## Net spin moments per atom for a set of crystals that contain magnesium

We calculated the net spin moments per atom of 13 crystals that contain magnesium with LDA in SIESTA, and the table summarizes the results. Structural relaxation was done beforehand with PBEsol. The mean atomic mass in the table is not a result of the calculations. It follows directly from the formula.

<table>
<tr><th>crystal</th><th>net moment per atom (μB)</th><th>mean atomic mass (u)</th></tr>
<tr><td>Mg5CuO6 (Cm)</td><td>0.1</td><td>23.42</td></tr>
<tr><td>MgMn3Cd2Te6 (P4/mmm)</td><td>1.2</td><td>98.29</td></tr>
<tr><td>Mg4CoNiIr10B4 (P4/m)</td><td>0.1</td><td>109.01</td></tr>
<tr><td>Mg2TaFeO6 (Fm-3m)</td><td>0.1</td><td>38.14</td></tr>
<tr><td>MgMn6Sn6 (P6/mmm)</td><td>1.0</td><td>82.01</td></tr>
<tr><td>Mg2Co (P6_222)</td><td>0.3</td><td>35.85</td></tr>
<tr><td>LiMg6MnO8 (P4/mmm)</td><td>0.2</td><td>20.98</td></tr>
<tr><td>Mg2CuO3 (P-3m1)</td><td>0.2</td><td>26.69</td></tr>
<tr><td>Mg2MnFeO6 (P4/mmm)</td><td>0.6</td><td>25.54</td></tr>
<tr><td>MgCr4NiO8 (F-43m)</td><td>0.9</td><td>29.93</td></tr>
<tr><td>Mg3CoO4 (Pm)</td><td>0.0</td><td>24.48</td></tr>
<tr><td>MgCoPt2O4 (P2/m)</td><td>0.0</td><td>67.17</td></tr>
<tr><td>MgRu2 (cubic Laves)</td><td>0.0</td><td>75.48</td></tr>
</table>

In this table there is no clear relation between the net spin moment per atom and the mean atomic mass. Of the crystals in the table, 4 contain manganese. Their mean net spin moment per atom is 0.8 μB, while the others average 0.2 μB.